## A table of mean nearest-neighbour distance, Debye temperature, formation energy and elastic constant C33 for crystals that contain yttrium

Here we look at 12 crystals that contain yttrium. For each of them the table gives the mean nearest-neighbour distance, Debye temperature, formation energy and elastic constant C33, calculated with PET-OMat-S in UPET 0.3.1.

| crystal | mean nearest-neighbour distance (Å) | elastic Debye temperature (K) | formation energy (eV/atom) | C33 (GPa) |
|---|---|---|---|---|
| YAl2SiGe (P-3m1) | 2.61 | 387.4 | -0.40 | 115 |
| YScN2 (I4_1/amd) | 2.30 | 696.0 | -1.82 | 344 |
| YRhAs (I4_1md) | 2.64 | 236.2 | -1.07 | 173 |
| YTiGa (P4/nmm) | 2.86 | 297.9 | -0.43 | 110 |
| Y2BiSb (R-3m) | 3.12 | 215.5 | -1.02 | 76 |
| PrY (R-3m) | 3.62 | 183.2 | 0.00 | 62 |
| YIn4N5 (I4/mmm) | 2.32 | 488.2 | -0.15 | 260 |
| LiYS2 (R-3m) | 2.73 | 350.9 | -1.88 | 72 |
| YGaN2 (P3m1) | 2.05 | 344.1 | -0.88 | 172 |
| YGa2 (P6/mmm) | 2.69 | 340.4 | -0.65 | 71 |
| YPd4B (P6/mmm) | 2.43 | 316.2 | -0.63 | 247 |
| Y2Pt2SiTe (R3m) | 2.72 | 224.7 | -1.07 | 133 |

Among the crystals in the table, PrY has the highest formation energy (0.00 eV/atom), and LiYS2 has the lowest formation energy (-1.88 eV/atom). The elastic constant C33 and the formation energy seem to vary independently of each other in this table. Although LiYS2 and YGa2 differ little in elastic constant C33 (72 GPa against 71 GPa), their formation energies are clearly apart: -1.88 eV/atom against -0.65 eV/atom.